### Calculated elastic constant C11, bulk modulus, Young's modulus and elastic constant C44 for crystals of two elements

Using PBEsol in GPAW 26.7.0, we calculated the elastic constant C11, bulk modulus, Young's modulus and elastic constant C44 of 7 crystals of two elements, which the table below summarizes.

```
crystal,structure,C11 (GPa),bulk modulus (GPa),Young's modulus (GPa),C44 (GPa)
NbGe,rock salt,375,156.1,153,23
MgPd3,Cu3Au type,184,152.2,130,76
Hf3N4,I-43d,138,129.6,62,46
Au2S,Pn-3m,83,79.3,9,3
CdSe,rock salt,126,72.7,81,26
TaTe4,P4/mcc,76,40.2,51,11
SrHg,CsCl type,50,33.1,45,22
```

NbGe has the highest bulk modulus in the table, and SrHg has the lowest bulk modulus. A higher bulk modulus is, in most cases, accompanied by a higher elastic constant C11. Au2S departs from this trend. Its bulk modulus is higher than that of CdSe (79.3 GPa against 72.7 GPa), yet its elastic constant C11 is lower (83 GPa against 126 GPa).